**Calculated distance to the site's neighbours and change in volume per atom of point defects in crystals that contain phosphorus**

The table covers 11 point defects in crystals that contain phosphorus. Its columns give the distance to the site's neighbours and change in volume per atom, as calculated with r2SCAN in VASP.

```
crystal,crystal structure,defect,mean distance to neighbours (Å),change in volume (%)
TaNbP2,Pmm2,25% S,2.54,-0.691
In4SbAsP2,R3m,25% Sn,2.68,2.432
GaP,zinc blende,12.5% Na,2.78,0.988
In6Sb5P,P-3m1,20% Sn,3.10,0.182
CaCuP,P6_3/mmc,12.5% Ge,2.37,1.528
Au2P3,C2/m,8.33% As,2.37,1.204
Cu4SnP10,R3m,10% Ge,2.35,2.353
TiPN3,Amm2,"Sb-doped, cell of 30 atoms",2.03,1.194
Nb2AsP,Pc,"W-doped, cell of 32 atoms",2.55,-0.646
Ga3In3As5P,Pmm2,"Sn-doped, cell of 24 atoms",2.62,1.768
InP3,R-3m,8.33% As,2.32,1.210
```

The distance to the site's neighbours ranges from 2.03 Å for Sb-doped TiPN3 to 3.10 Å for In6Sb5P with 20% Sn. No clear link between the change in volume per atom and the distance to the site's neighbours appears in these data.